Density of states near the Fermi level and volume per atom of crystals of space group P4/nmm

Below are density of states near the Fermi level and volume per atom for 12 crystals of space group P4/nmm. All values come from PBE calculations run in Quantum ESPRESSO 7.5.

| crystal | DOS within 0.2 eV of the Fermi level (states/eV per atom) | volume per atom (Å³) |
|---|---|---|
| Be2CdGe2 | 0.201 | 15.9 |
| YCuAs2 | 0.258 | 19.0 |
| LaZn2SnAs | 0.352 | 22.7 |
| CrBiPO | 0.354 | 17.1 |
| Pt2Bi | 0.511 | 20.1 |
| LiFeP | 0.515 | 13.3 |
| SrPd2As2 | 0.525 | 20.5 |
| VAlN | 0.575 | 11.4 |
| Bi | 0.605 | 35.0 |
| ZrS | 0.646 | 18.0 |
| ZrCd | 0.737 | 22.2 |
| CoCu | 0.857 | 11.4 |

No crystal in the table exceeds the density of states near the Fermi level of CoCu, 0.857 states/eV per atom, and none falls below that of Be2CdGe2, 0.201 states/eV per atom. Density of states near the Fermi level and volume per atom do not appear to be linked in any clear way here. A mean density of states near the Fermi level of 0.378 states/eV per atom holds for the 3 crystals that contain arsenic. The rest average 0.556 states/eV per atom.